For 7 crystals of space group P-6m2, the longitudinal speed of sound, bulk modulus, Poisson's ratio and basal-plane product of resistivity and mean free path were computed at the PBEsol level with VASP. The values are given in the table.

| crystal | longitudinal speed of sound (km/s) | bulk modulus (GPa) | Poisson's ratio | basal-plane product of resistivity and mean free path (×10⁻¹⁶ Ω m²) |
|---|---|---|---|---|
| TiNb2N3 | 8.9 | 314 | 0.24 | 14.29 |
| Sr2NiCuAs2 | 4.6 | 70 | 0.26 | 17.40 |
| In2CuAg | 3.4 | 80 | 0.40 | 8.85 |
| AlWC2 | 6.7 | 248 | 0.32 | 14.46 |
| Mo2AsP | 6.9 | 219 | 0.25 | 12.83 |
| Ag2AuSn | 3.2 | 98 | 0.43 | 8.18 |
| Ag2AuPd | 3.9 | 151 | 0.37 | 8.47 |

The extremes of the basal-plane product of resistivity and mean free path were 17.40 ×10⁻¹⁶ Ω m² for Sr2NiCuAs2 and 8.18 ×10⁻¹⁶ Ω m² for Ag2AuSn. The data showed a general tendency for the basal-plane product of resistivity and mean free path to be smaller where the Poisson's ratio was higher. One deviation concerned Sr2NiCuAs2 and TiNb2N3. Although Sr2NiCuAs2 had the higher Poisson's ratio, with 0.26 against 0.24, its basal-plane product of resistivity and mean free path (17.40 ×10⁻¹⁶ Ω m²) was larger than that of TiNb2N3 (14.29 ×10⁻¹⁶ Ω m²).